For 6 crystals that contain aluminium, the Debye temperature, mean nearest-neighbour distance and shear modulus were calculated with SevenNet-l3i5 in SevenNet. The results are given in the following table.

\begin{tabular}{lrrr}
\hline
crystal & elastic Debye temperature (K) & mean nearest-neighbour distance (Å) & shear modulus (GPa) \\
\hline
AlGa6N7 (C2/m) & 597.40 & 2.09 & 97.9 \\
ScAlN2 (P4/mmm) & 890.85 & 2.17 & 139.4 \\
Al2Ga5InP8 (I-4) & 385.76 & 2.39 & 38.7 \\
Al2GaIn5P8 (Fmm2) & 349.50 & 2.46 & 37.9 \\
Ti2Al9NiPt3 (R3) & 284.88 & 2.55 & 30.8 \\
AlGa2InSb2As2 (Cm) & 226.74 & 2.57 & 21.4 \\
\hline
\end{tabular}

Without exception, the crystals stand in the same order whether they are arranged by Debye temperature or by shear modulus. Of the crystals in the table, ScAlN2 has the highest shear modulus, at 139.4 GPa, and AlGa2InSb2As2 has the lowest, at 21.4 GPa.

Not every crystal considered here is necessarily one that can be made. Calculations of this kind do not decide that, and some of the crystals exist only on paper.